For this part of the work we calculated the density and mean nearest-neighbour distance of 7 crystals that contain oxygen, using r2SCAN+D3(BJ)-ATM as implemented in the unnamed plane-wave code, and the results are collected in the table below.

| crystal | structure | density (g/cm³) | mean nearest-neighbour distance (Å) |
|---|---|---|---|
| Te2H3C4NO | P-1 | 3.45 | 1.365 |
| H3C4S2NO | P-1 | 1.78 | 1.294 |
| SrSnO3 | Pnma | 6.41 | 2.147 |
| H3Se2C4NO | P-1 | 2.73 | 1.320 |
| SnO2 | P3_221 | 5.20 | 1.946 |
| BaTiO3 | Amm2 | 6.01 | 2.065 |
| La2ScInO6 | P2_1/c | 6.51 | 2.169 |

The highest density in the table belongs to La2ScInO6 (6.51 g/cm³), and the lowest to H3C4S2NO (1.78 g/cm³). Without a single exception, the crystals fall in the same sequence whether they are ranked by density or by mean nearest-neighbour distance. Taking the mean density separately, we obtain 2.65 g/cm³ for the 3 crystals that contain carbon and 6.03 g/cm³ for all others.